The distance to the site's neighbours, change in volume per atom and maximum gap near the Fermi level of aluminium-doped crystals

For 11 aluminium-doped crystals, the distance to the site's neighbours, change in volume per atom and maximum gap near the Fermi level were calculated with PBEsol, using VASP 6.6.1. The table collects the results.

| crystal | crystal structure | defect | mean distance to neighbours (Å) | change in volume (%) | max. gap near the Fermi level (eV) |
|---|---|---|---|---|---|
| CaZnF4 | Cmmm | Al-doped, cell of 24 atoms | 1.845 | -2.737 | 4.304 |
| Ga3InO6 | R3 | Al-doped, cell of 40 atoms | 1.959 | -0.786 | 2.226 |
| Cd3HgS4 | P-43m | Al-doped, cell of 32 atoms | 2.294 | -0.676 | 0.700 |
| Cd2SeS | P3m1 | Al-doped, cell of 36 atoms | 2.343 | -0.489 | 0.353 |
| Sc4GaN5 | R-3m | Al-doped, cell of 40 atoms | 2.121 | -0.484 | 0.205 |
| Mg2SiSnO6 | R3 | Al-doped, cell of 40 atoms | 1.980 | -0.423 | 3.113 |
| Ge2SiN4 | P2_1/m | Al-doped, cell of 28 atoms | 1.844 | 0.270 | 2.881 |
| ZnIn2S4 | I4_1/amd | Al-doped, cell of 28 atoms | 2.302 | 0.348 | 1.150 |
| Mg4ZnCdO6 | P-3m1 | Al-doped, cell of 48 atoms | 1.987 | 0.363 | 2.159 |
| Zn2Sn3O8 | P6_3mc | Al-doped, cell of 26 atoms | 1.863 | 0.603 | 1.107 |
| BN | wurtzite | Al-doped, cell of 48 atoms | 1.771 | 2.912 | 4.941 |

As a rule, though not without exceptions, a larger distance to the site's neighbours goes with a smaller maximum gap near the Fermi level in this table. Al-doped Mg2SiSnO6 and Al-doped Zn2Sn3O8 go against the tendency. With 1.980 Å against 1.863 Å, the distance to the site's neighbours of Al-doped Mg2SiSnO6 is larger, while its maximum gap near the Fermi level, 3.113 eV, is larger than that of Al-doped Zn2Sn3O8, 1.107 eV.